Results for crystals of space group Cm: formation energy and band gap

Listed below are the formation energy and band gap of 16 crystals of space group Cm, each of them calculated at the PBEsol level with Quantum ESPRESSO.

| crystal | formation energy (eV/atom) | band gap (eV) |
|---|---|---|
| ZrCu | −0.155 | 0.0 |
| Mg3ZnS4 | −1.265 | 2.8 |
| Ga5Sb2AsP2 | −0.233 | 0.3 |
| TiNb2VO8 | −2.692 | 0.0 |
| MgAl4GeN6 | −1.200 | 3.2 |
| In4B2As3P3 | −0.013 | 0.0 |
| Al2In3N5 | −0.567 | 0.7 |
| Zn3HgSe2S2 | −0.575 | 0.4 |
| ScGaIn4N6 | −0.409 | 0.9 |
| Hf2Ti2ZnAu | −0.291 | 0.0 |
| In6PN5 | 0.007 | 0.0 |
| YAl4Ga3N8 | −1.080 | 2.3 |
| NbVWO8 | −2.386 | 1.3 |
| ScZn2Al3O8 | −2.555 | 2.5 |
| MnFe2CoB2 | −0.375 | 0.0 |
| GaIn2As3 | −0.218 | 0.0 |

Of all the crystals listed, In6PN5 shows the highest formation energy (0.007 eV/atom), while the lowest formation energy belongs to TiNb2VO8 (−2.692 eV/atom). In most cases, a crystal whose formation energy is higher than that of another has the smaller band gap of the two, though some pairs depart from this pattern. An exception can be seen in ScGaIn4N6 compared with TiNb2VO8, since ScGaIn4N6 has a higher formation energy (−0.409 eV/atom as opposed to −2.692 eV/atom) but a larger band gap (0.9 eV as opposed to 0.0 eV). For the 3 crystals that contain oxygen, the formation energy averages −2.544 eV/atom, whereas for the remaining crystals it averages −0.490 eV/atom.